## Table of volume per atom and formation energy for crystals that contain tin

Calculated volume per atom and formation energy for 11 crystals that contain tin. Method HSE06, program unnamed. Mean atomic mass: taken from the formula, not computed.

```
crystal      structure  volume per atom (Å³)  mean atomic mass (u)  formation energy (eV/atom)
Cu2HgSnSe4       I-42m                 24.89                    95                       -0.39
CdCu2SnSe4       I-42m                 24.82                    84                       -0.50
Sn2SeS3           R-3m                 24.47                    69                       -0.41
CaCu2Sn2          C2/m                 21.50                    81                       -0.34
Cu2ZnSnS4        I-42m                 20.19                    55                       -0.59
Cu3Au2Sn            C2                 15.61                   117                       -0.06
NiCu2Pd3Sn2       Pmmm                 14.89                    93                       -0.38
V12Al3Sn          Fm-3                 13.92                    51                       -0.17
Cr6GeSn          P-6m2                 13.08                    63                        0.93
MoSnO4          I4_1md                 11.68                    46                       -1.75
TiZn2SnO6           R3                 10.90                    39                       -2.03
```

Cu2HgSnSe4 has the largest volume per atom in the table, 24.89 Å³. TiZn2SnO6 has the smallest, 10.90 Å³. Crystals with a higher mean atomic mass mostly have a larger volume per atom as well.

Exception: Cu3Au2Sn has the higher mean atomic mass (117 u vs 84 u for CdCu2SnSe4), but its volume per atom is smaller (15.61 Å³ vs 24.82 Å³). 3 crystals contain selenium. Their mean volume per atom is 24.73 Å³, against 15.22 Å³ for the rest.

Caveat: some of these crystals exist only on paper, and calculations of this kind do not show which of them can be made.